The table below lists the Debye temperature and volume per atom of 9 crystals that contain nitrogen, all calculated with r2SCAN+D3(BJ)-ATM in the unnamed code.

```
crystal,structure,elastic Debye temperature (K),volume per atom (Å³)
Hf3TiN4,Cmmm,564.82,11.1
ScInN2,P3m1,419.74,14.8
Hf3MoN4,Cmmm,539.79,11.2
ZrHf3N4,Cmmm,535.97,11.6
AlGaIn4N6,Cm,464.04,13.8
GaBPN,P3m1,779.91,11.7
AlIn2N3,Cm,485.96,13.6
InBPN,P3m1,544.83,13.8
TaNbN2,P-6m2,660.11,10.6
```

Among the entries, ScInN2 has the largest volume per atom at 14.8 Å³, while TaNbN2 has the smallest, at 10.6 Å³. There is a general tendency for the Debye temperature to be lower in crystals whose volume per atom is larger. The tendency does not hold for every pair. GaBPN has the larger volume per atom (11.7 Å³ against 11.1 Å³ for Hf3TiN4), yet its Debye temperature of 779.91 K is higher than that of Hf3TiN4, at 564.82 K.